**The lattice parameter a, formation energy and Fermi velocity of crystals with the Heusler structure from calculation**

Here we turn to 11 crystals with the Heusler structure. Their lattice parameter a, formation energy and Fermi velocity, as listed in the table, come from calculations with PBE performed in GPAW. As for the mean atomic mass, it follows from the formula alone and is not a product of the calculations.

```
crystal  a (Å)  mean atomic mass (u)  formation energy (eV/atom)  mean Fermi velocity (×10⁵ m/s)
Mg2ZnPd   6.46                 55.10                       −0.41                          11.102
LiAl2Pd   6.12                 41.83                       −0.62                          10.693
LiGa2Ni   5.94                 51.27                       −0.38                           9.128
LuInAu2   6.93                170.93                       −0.67                           9.019
LuMgZn2   6.74                 82.51                       −0.29                           8.461
Li2LaSn   7.04                 67.88                       −0.49                           6.236
Li2CuP    5.88                 27.10                       −0.31                           5.014
Ti2RuRe   6.20                 95.75                       −0.53                           4.511
TiCo2Hg   6.07                 91.58                       −0.01                           2.720
Ni2RuSi   5.76                 61.64                       −0.05                           1.732
ZnCo2C    5.40                 48.81                        0.92                           1.723
```

The highest Fermi velocity in the table, 11.102 ×10⁵ m/s, belongs to Mg2ZnPd, whereas ZnCo2C has the lowest, 1.723 ×10⁵ m/s. Crystals with a higher Fermi velocity tend to have a lower formation energy. The tendency is not without exceptions. Thus Mg2ZnPd has a higher Fermi velocity than LuInAu2 (11.102 ×10⁵ m/s against 9.019 ×10⁵ m/s), yet its formation energy is higher: −0.41 eV/atom compared with −0.67 eV/atom. The crystals Ni2RuSi and ZnCo2C have nearly the same Fermi velocity (1.732 ×10⁵ m/s and 1.723 ×10⁵ m/s), yet they differ clearly in formation energy, with −0.05 eV/atom and 0.92 eV/atom.